Calculated data: minimum direct gaps of 11 crystals that contain oxygen. Method: LDA (VWN). Program: FLEUR MaX-R8.1. The crystal structures come from an earlier relaxation with PBE. The mean atomic mass is given for reference. It follows directly from the formula.

```
crystal	structure	mean atomic mass (u)	minimum direct gap (eV)
GeSn3O8	C2/m	46	0.49
Ti2SnPbO6	P4/mmm	52	1.29
TiSnPb2O6	P4/mmm	68	1.82
BaSrTi2O6	P4/mmm	42	1.90
HfSnO4	Cmmm	60	2.01
ZrHfTi2O8	P-1	41	2.06
Zr3GeO8	Cmmm	40	2.09
PbZrO3	cubic perovskite	69	2.34
Sr3MgNb2O9	P-3m1	41	2.93
Ba3MgNb2O9	P-3m1	51	2.95
SrHfO3	cubic perovskite	63	3.82
```

No clear trend connects minimum direct gap with mean atomic mass for these crystals. Minimum direct gap ranges from 0.49 eV for GeSn3O8 to 3.82 eV for SrHfO3.